Ionisation energy, electron affinity and band gap of films with (110) faces

The table below covers 9 films with (110) faces and gives the ionisation energy, electron affinity and band gap of each. HSEsol calculations in VASP 6.6.1 supply every value. All structures use geometries that r2SCAN relaxed beforehand.

| crystal | crystal structure | film | ionisation energy (eV) | electron affinity (eV) | band gap (eV) |
|---|---|---|---|---|---|
| CdSiBi2(110) | I-42d | 9.2 Å | 4.6 | 4.12 | 0.43 |
| HfSi2C3(110) | Cmc2_1 | 9.9 Å | 4.1 | 2.68 | 1.41 |
| AlAs(110) | zinc blende | 14.1 Å | 5.8 | 4.35 | 1.49 |
| Ga2GeS(110) | I-42d | 15.8 Å | 5.3 | 3.81 | 1.52 |
| MgSiAs2(110) | I-42d | 10.5 Å | 5.7 | 4.09 | 1.60 |
| InAgSe2(110) | I-42d | 6.4 Å | 6.3 | 4.11 | 2.23 |
| SiGe(110) | zinc blende | 3.9 Å, H-capped | 5.5 | 2.61 | 2.85 |
| BiVO4(110) | I4_1/amd | 10.3 Å | 8.6 | 4.89 | 3.71 |
| Ta2O5(110) | C2/c | 9.1 Å | 7.6 | 3.23 | 4.41 |

- At 8.6 eV, the ionisation energy of BiVO4(110) is the highest in the table. HfSi2C3(110) sits at the other end with 4.1 eV.
- As a rule, though not without exceptions, the band gap is larger where the ionisation energy is higher.
- The tendency does not hold for AlAs(110) and SiGe(110). Although AlAs(110) has a higher ionisation energy (5.8 eV, against 5.5 eV for SiGe(110)), its band gap of 1.49 eV is smaller than the 2.85 eV of SiGe(110).
- For the 4 crystals that contain silicon, the ionisation energy averages 5.0 eV, compared with 6.7 eV for the rest.